### Table of band gap and density for crystals of three elements

This table collects our ωB97X results for the band gap and density of 6 crystals of three elements. We run all calculations in VASP.

```
crystal,band gap (eV),density (g/cm³)
AlAgS2 (P-4m2),7.6,3.825
KInO2 (R-3m),6.7,4.568
AlAgSe2 (P-4m2),6.3,4.841
AlAgTe2 (P-4m2),5.6,5.185
PbSeS (Ima2),4.6,6.605
InAgO2 (R-3m),6.5,7.050
```

The density is highest for InAgO2, at 7.050 g/cm³, and lowest for AlAgS2, at 3.825 g/cm³. As a tendency, the table pairs a larger band gap with a lower density. InAgO2 and AlAgTe2 go against this tendency. The band gap of InAgO2 is larger (6.5 eV against 5.6 eV), yet its density is higher (7.050 g/cm³ against 5.185 g/cm³). Down the group, the density grows step by step: AlAgS2 3.825 g/cm³, AlAgSe2 4.841 g/cm³, AlAgTe2 5.185 g/cm³.